We calculated the bulk modulus, density and mean nearest-neighbour distance of 6 crystals with the rock-salt structure. The calculations used r2SCAN+D3(BJ)-ATM and were run in the unnamed code. The mean atomic mass comes from the formula, not from the calculations.

| crystal | bulk modulus (GPa) | mean atomic mass (u) | density (g/cm³) | mean nearest-neighbour distance (Å) |
|---|---|---|---|---|
| TaC | 345.9 | 96.5 | 14.50 | 2.2271 |
| ZrN | 269.0 | 52.6 | 7.29 | 2.2883 |
| ZrC | 234.8 | 51.6 | 6.60 | 2.3504 |
| SiSn | 76.4 | 73.4 | 5.58 | 2.7952 |
| InSe | 60.4 | 96.9 | 6.48 | 2.9171 |
| MgTe | 52.0 | 76.0 | 4.87 | 2.9578 |

Of all crystals in the table, TaC has the highest bulk modulus and MgTe the lowest. The order by mean nearest-neighbour distance is the exact reverse of the order by bulk modulus, without exception.